I computed mean nearest-neighbour distance and formation energy for 15 crystals of three elements with RPBE, using SIESTA 5.4.2. The results are in the table. Unlike the other columns, the mean atomic mass needs no calculation. The formula gives it.

| crystal | structure | mean nearest-neighbour distance (Å) | mean atomic mass (u) | formation energy (eV/atom) |
|---|---|---|---|---|
| Lu2ScTl9 | P-3m1 | 3.39 | 186.19 | −0.0323 |
| Ba4AlSn3 | Pmm2 | 3.33 | 116.55 | −0.6517 |
| NaLiHg | P-6m2 | 3.01 | 76.84 | −0.2289 |
| In7Au4Bi | Amm2 | 2.92 | 150.05 | −0.1541 |
| Al5AgTe8 | F-43m | 2.76 | 90.26 | −0.3799 |
| Hg4TeSe3 | P-43m | 2.75 | 145.86 | −0.3882 |
| ZrHfSi4 | F222 | 2.66 | 63.68 | −0.5030 |
| Hg4TeS3 | P-4m2 | 2.64 | 128.27 | −0.4003 |
| NiReSb | half-Heusler | 2.57 | 122.22 | 0.7901 |
| Al3As2P | Cmc2_1 | 2.44 | 43.63 | −0.5566 |
| ZrWC | Ima2 | 2.43 | 95.69 | 0.0760 |
| Ta2VN3 | P-6m2 | 2.18 | 75.81 | −1.1450 |
| ScInO3 | R32 | 2.14 | 41.55 | −2.4035 |
| ZrHfO4 | Pmc2_1 | 2.01 | 55.62 | −3.2797 |
| HfTi3O8 | Immm | 1.98 | 37.51 | −3.0289 |

Of all entries, NiReSb has the highest formation energy (0.7901 eV/atom) and ZrHfO4 the lowest (−3.2797 eV/atom). A higher formation energy tends to go with a higher mean atomic mass, though not in every case. ZrWC and Hg4TeSe3 go against this. ZrWC has the higher formation energy (0.0760 eV/atom against −0.3882 eV/atom), yet its mean atomic mass is lower: 95.69 u against 145.86 u. I also find NaLiHg and Ba4AlSn3 out of line. With −0.2289 eV/atom for NaLiHg and −0.6517 eV/atom for Ba4AlSn3, NaLiHg has the higher formation energy. Its mean atomic mass, 76.84 u, is still lower than that of Ba4AlSn3, 116.55 u. 3 crystals contain oxygen. Their formation energy averages −2.9040 eV/atom, against −0.2978 eV/atom for the remaining ones.